The table below gives the volume per atom and band gap for 9 crystals of space group Pmm2, all of them calculated with PBE+D3 in SIESTA.

| crystal | volume per atom (Å³) | band gap (eV) |
|---|---|---|
| CsRb3Na2O6 | 20.6 | 1.2 |
| Ga3InSb4 | 31.2 | 0.0 |
| Cs5Rb6NaO12 | 23.7 | 1.6 |
| CsRb6Na5O12 | 19.1 | 1.5 |
| AlGa3SbAs3 | 25.0 | 0.2 |
| AlGa3SbP3 | 22.8 | 0.5 |
| Mg3AsP | 22.9 | 1.2 |
| Ba2Sr3CdO6 | 17.8 | 1.8 |
| GaIn3Sb2AsP | 30.3 | 0.0 |

I observe a general tendency for the band gap to be smaller in crystals whose volume per atom is larger, with some exceptions. An exception is Cs5Rb6NaO12: its volume per atom of 23.7 Å³ is larger than that of CsRb3Na2O6 (20.6 Å³), but its band gap is larger, 1.6 eV compared with 1.2 eV. The calculated volume per atom is smallest for Ba2Sr3CdO6, with 17.8 Å³, and largest for Ga3InSb4, with 31.2 Å³.

Band gaps calculated with PBE+D3 are usually smaller than measured ones.